Crystals that contain aluminium: density and volume per atom

This table gives the density and volume per atom of 9 crystals that contain aluminium. The figures were calculated, using PET-OMAD-S within UPET. Bear in mind that the mean atomic mass is a property of the formula alone and not an output of the calculations. Some of these crystals exist only on paper, and calculations of this kind do not show whether all of them can be made.

```
crystal	structure	mean atomic mass (u)	density (g/cm³)	volume per atom (Å³)
Al2B2SbN3	P3m1	30	4.465	11.127
Sr2AlPd2	Fdd2	83	5.804	23.749
Al2GaPN2	Cm	30	3.779	13.379
AlGaIn4N6	Cm	53	6.380	13.881
Al2GaInSbAs3	Cm	73	4.745	25.593
AlB2N3	R32	15	2.672	9.388
Al2Cd	I4/mmm	55	5.080	18.128
AlCu	P3m1	45	5.576	13.480
Ti2AlMoC2	P6_3mc	40	5.534	12.136
```

Of the crystals listed, Al2GaInSbAs3 has the largest volume per atom (25.593 Å³) and AlB2N3 the smallest (9.388 Å³). The volume per atom and the mean atomic mass tend to rise together: a larger volume per atom mostly goes with a higher mean atomic mass. Compare Al2GaPN2 with Ti2AlMoC2. The volume per atom is 13.379 Å³ for Al2GaPN2 and 12.136 Å³ for Ti2AlMoC2, so Al2GaPN2 has the larger volume per atom, but its mean atomic mass is lower: 30 u against 40 u. If we separate out the 4 crystals that contain nitrogen, their mean volume per atom comes to 11.944 Å³, compared with 18.617 Å³ for the rest.